**Computed values of minimum direct gap and ionisation energy for films with (11-20) faces**

The table below lists the minimum direct gap and ionisation energy of 10 films with (11-20) faces, as calculated with PW91 in Quantum ESPRESSO. The geometries were taken from an earlier relaxation carried out with PBEsol.

```
crystal              crystal structure                    film  minimum direct gap (eV)  ionisation energy (eV)
BeO(11-20)                    wurtzite                   8.1 Å                    5.995                    7.41
LaAlO3(11-20)                     R-3c                  10.7 Å                    3.837                    6.29
MgZn2S3(11-20)                    P3m1                   7.7 Å                    2.737                    6.18
GaAlN2(11-20)                        –  8 Å, Al at the surface                    2.178                    5.74
Sc2Al3Ga5N10(11-20)                  –  8 Å, Sc at the surface                    2.103                    4.47
Y2Al3Ga5N10(11-20)                   –   8 Å, Y at the surface                    1.737                    3.74
Al3Ga5In2N10(11-20)                  –  8 Å, In at the surface                    1.470                    5.51
Pb2SeS(11-20)                     R-3m                   8.5 Å                    1.258                    4.67
CaZn2SbAs(11-20)                  P3m1                   8.5 Å                    0.759                    4.11
InN(11-20)                    wurtzite                   7.1 Å                    0.692                    5.44
```

A tendency can be seen in the table: where the ionisation energy is higher, the minimum direct gap is usually larger too. An exception to this is found in InN(11-20) and Y2Al3Ga5N10(11-20). The ionisation energy of InN(11-20) is higher (5.44 eV against 3.74 eV), yet its minimum direct gap is smaller, at 0.692 eV compared with 1.737 eV. A further exception is given by Al3Ga5In2N10(11-20) and Sc2Al3Ga5N10(11-20): Al3Ga5In2N10(11-20) has the higher ionisation energy (5.51 eV against 4.47 eV), yet its minimum direct gap of 1.470 eV is smaller than the 2.103 eV found for Sc2Al3Ga5N10(11-20).